Maximum zone-centre phonon frequency without LO shift and mean nearest-neighbour distance of crystals that contain rubidium

The table below lists maximum zone-centre phonon frequency without LO shift and mean nearest-neighbour distance for 9 crystals that contain rubidium. All values were calculated with PBEsol in VASP.

| crystal | max. phonon at Γ, no LO shift (cm⁻¹) | mean nearest-neighbour distance (Å) |
|---|---|---|
| RbMgCuF4 (P4/mmm) | 552.02 | 2.1530 |
| RbLiO (P4/nmm) | 563.17 | 2.2858 |
| CsRbGe2Cl6 (Pm) | 313.70 | 2.5424 |
| Rb2NbCl6 (Fm-3m) | 333.14 | 2.6473 |
| RbTe (Pbam) | 157.03 | 3.1850 |
| RbCdI3 (P6_3mc) | 145.99 | 3.1862 |
| RbK3Se2 (P6/mmm) | 167.18 | 3.4247 |
| RbAu (CsCl type) | 74.41 | 3.4861 |
| Rb3Sb (Fm-3m) | 81.91 | 3.7915 |

- For maximum zone-centre phonon frequency without LO shift, RbLiO is at the top with 563.17 cm⁻¹. RbAu is at the bottom with 74.41 cm⁻¹.
- Crystals with a higher maximum zone-centre phonon frequency without LO shift mostly have a smaller mean nearest-neighbour distance. It is a tendency, not a strict rule.
- RbLiO and RbMgCuF4 go against this. RbLiO has the higher maximum zone-centre phonon frequency without LO shift, 563.17 cm⁻¹ against 552.02 cm⁻¹. Yet its mean nearest-neighbour distance is larger, 2.2858 Å against 2.1530 Å.